## Table of surface energy and mean nearest-neighbour distance for films that contain titanium

The table below gives the surface energy and mean nearest-neighbour distance of 13 films that contain titanium, calculated with PET-MAD-S 1.6 in UPET.

| crystal | crystal structure | film | surface energy (J/m²) | mean nearest-neighbour distance (Å) |
|---|---|---|---|---|
| TiSnS4(110) | Imma | 7.6 Å | 0.437 | 2.404 |
| TiSe(001) | Pnma | 12.5 Å | 0.969 | 2.536 |
| TiAlPdAs(100) | Pmn2_1 | 3.6 Å | 1.149 | 2.423 |
| TiO2(110) | I4_1/amd | 8.0 Å | 1.324 | 1.829 |
| ZrTiO4(010) | P2_12_12 | 7.7 Å | 1.429 | 1.919 |
| TiTaS2(100) | Imm2 | 9.8 Å | 1.478 | 2.464 |
| ZrTi(10-10) | P-3m1 | 10.5 Å | 1.834 | 2.891 |
| TiSi2(001) | Fddd | 4.2 Å | 1.930 | 2.455 |
| Ti2Mo2CN(010) | Imm2 | 4.2 Å | 2.186 | 2.081 |
| TiTa2Si6(001) | C222 | 13.2 Å | 2.318 | 2.542 |
| Ti2InC(11-20) | P6_3/mmc | 6.2 Å | 2.320 | 2.262 |
| TiWC(11-20) | P3m1 | 7.5 Å | 3.730 | 2.063 |
| TiNbC2(10-10) | R-3m | 4.5 Å | 4.117 | 2.025 |

Within this set of crystals, the mean nearest-neighbour distance cannot be read off from the surface energy.